This table covers mean nearest-neighbour distance and ionisation energy for 9 sheets that contain selenium. The numbers come from calculations. They were run in VASP 6.6.1 with r2SCAN+D3(BJ).

| crystal | form | mean nearest-neighbour distance (Å) | ionisation energy (eV) |
|---|---|---|---|
| Sb2TeSe2 | turned 180°, Se over Te | 2.8702 | 5.361 |
| Hf3Te2Se3S | single layer | 2.6653 | 5.092 |
| GeAsSe | single layer | 2.3903 | 5.923 |
| MoSe2 | 5 layers | 2.5267 | 5.179 |
| TiSn2Se6 | 2 layers | 2.6324 | 6.003 |
| WSeS | 3 layers | 2.4503 | 5.156 |
| SnSe2 | 4 layers | 2.7123 | 6.289 |
| SnSeS | 2 layers | 2.6239 | 6.399 |
| Hf2TeSeS2 | single layer | 2.6122 | 5.153 |

There is no clear trend between the ionisation energy and the mean nearest-neighbour distance. High and low values are mixed.